### Computed minimum direct gap and mean nearest-neighbour distance for crystals with the cubic perovskite structure

This table lists the minimum direct gap and mean nearest-neighbour distance of 12 crystals with the cubic perovskite structure, calculated with PBEsol in GPAW.

| crystal | minimum direct gap (eV) | mean nearest-neighbour distance (Å) |
|---|---|---|
| YBO3 | 3.7 | 1.86 |
| NaNbO3 | 2.4 | 2.13 |
| AgNbO3 | 1.5 | 2.13 |
| ScBiO3 | 1.0 | 2.18 |
| LaScO3 | 2.8 | 2.18 |
| LaInO3 | 2.2 | 2.23 |
| KCaF3 | 6.4 | 2.39 |
| KHgF3 | 3.1 | 2.45 |
| CsHgF3 | 2.8 | 2.48 |
| KSnF3 | 1.4 | 2.51 |
| RbGeBr3 | 0.2 | 2.94 |
| CsSrI3 | 3.8 | 3.43 |

Knowing the minimum direct gap of a crystal here doesn't tell you much about its mean nearest-neighbour distance. The largest mean nearest-neighbour distance in the table belongs to CsSrI3, at 3.43 Å, and the smallest mean nearest-neighbour distance belongs to YBO3, at 1.86 Å.